# Films that contain platinum: surface energy and work function

Here 14 films that contain platinum appear with their surface energy and work function, each computed with PBE using GPAW.

\begin{tabular}{lrrrr}
\hline
crystal & crystal structure & film & surface energy (J/m²) & work function (eV) \\
\hline
Rb3PtO2(100) & P4\_2/mnm & 13.0 Å & 0.37 & 2.032 \\
BaPtSb(11-20) & P-6m2 & 9.2 Å & 0.67 & 3.477 \\
CuPt(11-20) & R-3m & 5.5 Å & 1.84 & 5.061 \\
NiPt(11-20) & R-3m & 5.4 Å & 2.01 & 4.991 \\
AlNiPtAs(100) & Pmn2\_1 & 7.4 Å & 1.17 & 4.701 \\
NiPtSiGe(100) & Pmn2\_1 & 5.4 Å & 1.38 & 4.624 \\
ZnPtSn2(10-10) & P-3m1 & 7.6 Å & 0.67 & 4.211 \\
Cu3Pt(110) & Pmmm & 4.3 Å & 1.37 & 5.142 \\
TiPtSi2(010) & Pmc2\_1 & 6.6 Å & 1.47 & 4.810 \\
Al2NiPt(110) & Pmmm & 10.6 Å & 1.25 & 4.780 \\
PtPb(10-10) & NiAs type & 11.4 Å & 0.56 & 3.997 \\
AgPt(11-20) & WC type & 4.2 Å & 1.50 & 4.667 \\
LiPt(11-20) & WC type & 5.5 Å & 1.44 & 4.024 \\
Pt3Ge2(100) & Cmcm & 7.1 Å & 1.00 & 4.808 \\
\hline
\end{tabular}

In most pairs of crystals, the one with the higher surface energy also has the larger work function. LiPt(11-20) breaks the pattern relative to Pt3Ge2(100). Its surface energy is higher (1.44 J/m² against 1.00 J/m²), and still its work function is smaller (4.024 eV against 4.808 eV). A further counterexample comes from AgPt(11-20) and Cu3Pt(110). The surface energy of AgPt(11-20) (1.50 J/m²) exceeds that of Cu3Pt(110) (1.37 J/m²), yet AgPt(11-20) has a work function of 4.667 eV, which is smaller than the 5.142 eV of Cu3Pt(110). Rb3PtO2(100) shows the smallest work function, 2.032 eV, and Cu3Pt(110) the largest, 5.142 eV.